## Computed density of states near the Fermi level and defect formation energy of point defects in crystals that contain indium

Calculations with PBEsol in VASP 6.6.1 gave the density of states near the Fermi level and defect formation energy for 8 point defects in crystals that contain indium, which are tabulated below.

\begin{tabular}{lrrrr}
\hline
crystal & crystal structure & defect & DOS within 0.4 eV of the Fermi level (states/eV per atom) & defect formation energy (eV) \\
\hline
GaInBAs3 & P3m1 & Ga interstitial, cell of 25 atoms & 0.19 & 1.171 \\
In2PN & R3m & H interstitial, cell of 29 atoms & 0.11 & -0.398 \\
GaInAsN & R3m & Ga-on-As antisite, cell of 28 atoms & 0.15 & 1.507 \\
Ga2InBi2Sb & P3m1 & Bi vacancy (next to 3 Ga and 1 In), cell of 23 atoms & 0.25 & 1.985 \\
In4BSb3As2 & R3m & In vacancy (next to 1 As and 3 Sb), cell of 29 atoms & 0.23 & 1.076 \\
MgIn2 & I4/mmm & In vacancy, cell of 26 atoms & 0.43 & 0.366 \\
Zr2InC & P6\_3/mmc & C interstitial, cell of 33 atoms & 0.40 & 2.246 \\
NbIn3N4 & Pm-3m & Nb-on-In antisite, cell of 32 atoms & 0.31 & -3.364 \\
\hline
\end{tabular}

We found no systematic connection between the density of states near the Fermi level and the defect formation energy here. The calculations placed the C interstitial in Zr2InC at the top of the range in defect formation energy, with 2.246 eV, and the Nb-on-In antisite in NbIn3N4 at the bottom, with -3.364 eV. Neutral defects were assumed throughout. Atoms added or removed were exchanged with the pure elements when computing defect energies.